This table holds calculated work function and density of states near the Fermi level of 11 films with (110) faces. Method: PBEsol, program: Quantum ESPRESSO.

| crystal | crystal structure | film | work function (eV) | DOS within 0.2 eV of the Fermi level (states/eV per atom) |
|---|---|---|---|---|
| Co3Pt2Si4(110) | – | 11 Å, Pt at the surface | 5.4 | 0.633 |
| AlFeCo2(110) | – | 8 Å, Fe at the surface | 5.1 | 0.885 |
| VNi2(110) | Immm | 8.1 Å | 5.0 | 1.211 |
| Ti2AlCo3(110) | – | 12 Å, Al at the surface | 4.8 | 0.814 |
| AlNi(110) | CsCl type | 14.2 Å | 4.8 | 0.485 |
| TiMoSi4(110) | F222 | 8.1 Å | 4.3 | 0.514 |
| TiNbCu4(110) | Amm2 | 7.7 Å | 3.9 | 0.778 |
| NbC(110) | rock salt | 7.9 Å | 3.9 | 0.530 |
| Ti2CN(110) | P4/mmm | 6.4 Å | 3.6 | 0.308 |
| TiMoN(110) | I4_1md | 7.4 Å | 3.6 | 0.826 |
| Ca(110) | fcc | 9.6 Å | 2.9 | 1.373 |

Between the density of states near the Fermi level and the work function of these crystals no clear connection appears.